Results for density, formation energy and volume per atom of crystals of space group P-6m2 that contain tellurium

In the table that follows, 8 crystals of space group P-6m2 that contain tellurium are listed together with their density, formation energy and volume per atom, as calculated with PBE in VASP 6.6.1. The column of mean atomic masses is derived from the formulae and does not depend on the calculations. Volumes obtained with PBE are usually slightly larger than the measured ones, so the densities come out slightly too low.

```json
[
  {"crystal": "Y2Te2O", "density (g/cm³)": 5.341, "mean atomic mass (u)": 90, "formation energy (eV/atom)": -1.9030, "volume per atom (Å³)": 27.92},
  {"crystal": "Mg2TeS", "density (g/cm³)": 3.885, "mean atomic mass (u)": 52, "formation energy (eV/atom)": -1.0165, "volume per atom (Å³)": 22.25},
  {"crystal": "La2HfTe2N2", "density (g/cm³)": 7.527, "mean atomic mass (u)": 106, "formation energy (eV/atom)": -0.9985, "volume per atom (Å³)": 23.31},
  {"crystal": "Rb2HfCdTe4", "density (g/cm³)": 4.695, "mean atomic mass (u)": 122, "formation energy (eV/atom)": -0.5370, "volume per atom (Å³)": 42.99},
  {"crystal": "HgPb5Te6", "density (g/cm³)": 6.538, "mean atomic mass (u)": 167, "formation energy (eV/atom)": -0.2693, "volume per atom (Å³)": 42.38},
  {"crystal": "HgCdTe2", "density (g/cm³)": 6.530, "mean atomic mass (u)": 142, "formation energy (eV/atom)": -0.1601, "volume per atom (Å³)": 36.12},
  {"crystal": "FeNiTeSe", "density (g/cm³)": 7.628, "mean atomic mass (u)": 80, "formation energy (eV/atom)": -0.0730, "volume per atom (Å³)": 17.48},
  {"crystal": "Ca2Ag2TeC", "density (g/cm³)": 5.259, "mean atomic mass (u)": 73, "formation energy (eV/atom)": 0.0692, "volume per atom (Å³)": 22.92}
]
```

The mean atomic mass and the volume per atom are broadly related in the same sense, a higher mean atomic mass usually going with a larger volume per atom. Comparison of La2HfTe2N2 with Y2Te2O shows a departure from this pattern. The mean atomic mass of La2HfTe2N2 is higher (106 u compared with 90 u), whereas its volume per atom is smaller (23.31 Å³ compared with 27.92 Å³).